Table of linear thermal expansion coefficient at 300 K and elastic constant C13 for crystals of space group I4_1md

For 9 crystals of space group I4_1md I calculated the linear thermal expansion coefficient at 300 K and elastic constant C13 with PBEsol, using VASP, and collected the results below.

| crystal | linear thermal expansion at 300 K (×10⁻⁶/K) | C13 (GPa) |
|---|---|---|
| WP | 5.26 | 187 |
| WAs | 6.16 | 171 |
| MoP | 5.37 | 167 |
| TaN | 4.21 | 165 |
| MoAs | 6.30 | 152 |
| TaAs | 6.00 | 134 |
| YAlGe | 12.35 | 61 |
| LaAlSi | 9.11 | 54 |
| LaAlGe | 11.68 | 52 |

WP has the highest elastic constant C13 in the table at 187 GPa, and LaAlGe the lowest at 52 GPa. There is a rough inverse trend. A higher elastic constant C13 usually comes with a smaller linear thermal expansion coefficient at 300 K. WAs and TaN go against this. WAs has the higher elastic constant C13 of the two (171 GPa against 165 GPa), yet its linear thermal expansion coefficient at 300 K is larger: 6.16 ×10⁻⁶/K against 4.21 ×10⁻⁶/K. Averaged over the 3 crystals that contain aluminium, the elastic constant C13 is 56 GPa. For the rest it is 163 GPa.